The calculations cover 16 crystals that contain selenium. They were run with PBEsol in VASP. The table collects the resulting formation energy and mean nearest-neighbour distance.

| crystal | structure | formation energy (eV/atom) | mean nearest-neighbour distance (Å) |
|---|---|---|---|
| Cd7Se6S | Imm2 | -0.5652 | 2.6049 |
| CdSnSe2 | R-3m | -0.4504 | 2.8709 |
| KNaNb2Se6 | Pmm2 | -0.7152 | 2.5800 |
| Pd4Te5Se3 | R3 | -0.3179 | 2.6383 |
| Hg3TeSe2 | P3m1 | -0.1621 | 2.6881 |
| GeSb2Se4 | R-3m | -0.0701 | 2.7544 |
| HfTi3Se8 | P-43m | -0.8271 | 2.6079 |
| SrAg2Se2 | P-3m1 | -0.8602 | 2.7768 |
| SrHfSe3 | cubic perovskite | -1.4216 | 2.7857 |
| YAgSe2 | P2_12_12_1 | -1.2105 | 2.7006 |
| Hg4SeS3 | Pmm2 | -0.1778 | 2.5625 |
| Cd3SeS2 | C2/m | -0.5066 | 2.6863 |
| LaTlSe2 | R-3m | -1.3941 | 3.0662 |
| InSe | rock salt | -0.4406 | 2.9048 |
| Sn3Se2S | Immm | -0.4466 | 2.9140 |
| CdPb2Te2Se | P3m1 | -0.2420 | 2.8860 |

There is no clear tendency linking the formation energy to the mean nearest-neighbour distance here. Of all crystals in the table, GeSb2Se4 has the highest formation energy, at -0.0701 eV/atom. The lowest formation energy belongs to SrHfSe3, at -1.4216 eV/atom.